## Crystals of four elements: mean nearest-neighbour distance, maximum zone-centre phonon frequency without LO shift, band gap and density

Each row of the table is one of 10 crystals of four elements, and the columns give its mean nearest-neighbour distance, maximum zone-centre phonon frequency without LO shift, band gap and density. The numbers were calculated in SIESTA with LDA.

| crystal | mean nearest-neighbour distance (Å) | max. phonon at Γ, no LO shift (cm⁻¹) | band gap (eV) | density (g/cm³) |
|---|---|---|---|---|
| AlBPN (P-6m2) | 1.83 | 1054 | 0.5 | 2.5 |
| GaInCu2O4 (P-3m1) | 1.88 | 755 | 0.6 | 6.5 |
| HfTiSO (P3m1) | 2.29 | 412 | 0.0 | 9.0 |
| AlGaBiP (Pmm2) | 2.48 | 392 | 0.0 | 5.5 |
| AlCd2AgSe4 (I-42m) | 2.48 | 358 | 0.8 | 5.5 |
| NbMnAlCo (F-43m) | 2.53 | 345 | 0.0 | 7.8 |
| GaTlTeSe (P-6m2) | 2.63 | 284 | 0.0 | 6.8 |
| Cd2PbSeS2 (P3m1) | 2.59 | 276 | 1.1 | 5.7 |
| CuIrAs2I2 (P2_1/c) | 2.54 | 252 | 0.0 | 8.8 |
| Cd2Sn2Se3S (R3m) | 2.82 | 215 | 0.0 | 6.5 |

The mean nearest-neighbour distance and the maximum zone-centre phonon frequency without LO shift mostly move in opposite directions: a larger mean nearest-neighbour distance usually comes with a lower maximum zone-centre phonon frequency without LO shift. GaTlTeSe and CuIrAs2I2 are an example where the tendency fails: the mean nearest-neighbour distance of GaTlTeSe is larger (2.63 Å against 2.54 Å), and still its maximum zone-centre phonon frequency without LO shift, 284 cm⁻¹, is higher than the 252 cm⁻¹ found for CuIrAs2I2. Of the crystals in the table, 4 contain selenium. Their maximum zone-centre phonon frequency without LO shift averages 283 cm⁻¹, while the other crystals average 535 cm⁻¹. AlBPN has the highest maximum zone-centre phonon frequency without LO shift in the table, at 1054 cm⁻¹. The lowest maximum zone-centre phonon frequency without LO shift belongs to Cd2Sn2Se3S, at 215 cm⁻¹.